For 10 point defects in crystals that contain arsenic, the table gives outward shift of the neighbours, defect formation energy and maximum shift of a host atom. The values come from PBEsol calculations run in VASP 6.6.1.

```
crystal,crystal structure,defect,mean outward shift of neighbours (Å),defect formation energy (eV),max. shift of a host atom (Å)
Al2Ga3As3P2,R3m,"As vacancy (next to 4 Ga), cell of 29 atoms",-0.3,3.136,0.54
In4Sb3As,P-43m,"In vacancy, cell of 31 atoms",-0.5,2.390,0.52
AlGaAsP,Pmm2,"As vacancy, cell of 31 atoms",-0.3,3.369,0.45
WMoAs2P2,Cm,"As-on-W antisite, cell of 36 atoms",0.1,3.035,0.21
Ga2InAs2N,P3m1,"In-on-Ga antisite (next to 4 As), cell of 24 atoms",0.1,0.709,0.17
Ga5Sb2As2P,R3m,"As-on-Sb antisite (site 1 of 2), cell of 30 atoms",-0.1,-0.545,0.15
In3AsP2,Pmm2,"In-on-As antisite, cell of 24 atoms",0.1,2.139,0.14
Al3AsP2,P3m1,"P-on-Al antisite (next to 4 P), cell of 24 atoms",0.0,2.609,0.10
Al3As2P,P3m1,"As-on-P antisite, cell of 24 atoms",0.1,0.246,0.07
AlGaIn2As4,Pmm2,"Al-on-Ga antisite, cell of 32 atoms",0.0,-0.262,0.01
```

The As vacancy in AlGaAsP and the As-on-Sb antisite in Ga5Sb2As2P mark the two ends of the range in defect formation energy, with 3.369 eV and −0.545 eV. Crystals with a larger maximum shift of a host atom mostly have a higher defect formation energy as well. The trend does not hold for the In-on-Ga antisite in Ga2InAs2N and the P-on-Al antisite in Al3AsP2. Although the maximum shift of a host atom of the In-on-Ga antisite in Ga2InAs2N is larger (0.17 Å versus 0.10 Å), its defect formation energy is lower (0.709 eV versus 2.609 eV). Another case runs against the tendency. The maximum shift of a host atom of the In vacancy in In4Sb3As (0.52 Å) is larger than that of the As-on-W antisite in WMoAs2P2 (0.21 Å), whereas the defect formation energy of the In vacancy in In4Sb3As (2.390 eV) is lower than the defect formation energy of the As-on-W antisite in WMoAs2P2 (3.035 eV). Each defect is neutral, and atoms added or removed are exchanged with the pure elements.